For 10 crystals that contain vanadium, the table lists formation energy, density and volume per atom. These are calculated values, obtained with PET-OMat-S in UPET 0.3.1. The mean atomic mass isn't a calculated result, of course: it follows directly from the formula.

| crystal | structure | formation energy (eV/atom) | density (g/cm³) | volume per atom (Å³) | mean atomic mass (u) |
|---|---|---|---|---|---|
| VW | CsCl type | -0.0725 | 13.3 | 14.661 | 117.39 |
| VAlBi | P3_112 | 0.2643 | 8.5 | 18.724 | 95.63 |
| VCrW2N4 | Pmm2 | -0.5362 | 11.6 | 9.388 | 65.83 |
| VWN2 | R-3m | -0.4752 | 11.4 | 9.606 | 65.70 |
| Ta2V3CN4 | P3m1 | -0.9882 | 10.0 | 9.711 | 58.28 |
| TiTaVC3 | Imm2 | -0.6741 | 8.6 | 10.197 | 52.63 |
| Sc2V | P-6m2 | 0.2642 | 3.9 | 19.813 | 46.95 |
| TaV6N7 | R-3 | -1.0479 | 7.6 | 9.170 | 41.76 |
| V2CN | P4/mmm | -0.7543 | 6.0 | 8.888 | 31.98 |
| Na2VCS | P-6m2 | 0.1154 | 2.3 | 20.069 | 28.20 |

There is a general tendency for the volume per atom to be larger where the formation energy is higher. VAlBi goes against this: its formation energy is higher than that of Na2VCS (0.2643 eV/atom against 0.1154 eV/atom), yet its volume per atom is smaller (18.724 Å³ against 20.069 Å³).